**Calculated minimum direct gaps for crystals of four elements**

Let's look at 12 crystals of four elements. We use SIESTA 5.4.2 with PBEsol to calculate their minimum direct gaps, and the table sums them up. The geometry comes from another method: we relax each crystal structure with r2SCAN before computing anything else. We don't compute the mean atomic mass. It follows directly from the chemical formula.

```
crystal     structure  mean atomic mass (u)  minimum direct gap (eV)
MgTaNbO6      P-42_1m                    44                    2.359
LaLuAl2O6       P-3m1                    46                    3.610
LuScTa2O8          P2                    59                    4.019
Hf2WGeO8           P2                    62                    0.982
SrSc2HfO6      P4/mmm                    45                    1.648
ZrHfGe2O6        Pmm2                    51                    1.843
ZrHf2SnSe8      I-42m                   100                    0.709
Sc2GaInN4        Cmmm                    41                    0.516
YSc3In4N8        P3m1                    50                    1.105
KLaHf2O6        Fm-3m                    63                    2.741
BaAl2SnO6         R32                    41                    0.359
HfSi3Ge2N8         Cc                    37                    2.980
```

The minimum direct gap runs from 0.359 eV for BaAl2SnO6 up to 4.019 eV for LuScTa2O8. If we plot minimum direct gap against mean atomic mass for these crystals, we get no clear pattern. With 62 u for Hf2WGeO8 and 63 u for KLaHf2O6, the mean atomic mass barely differs, yet we get 0.982 eV and 2.741 eV for the minimum direct gap.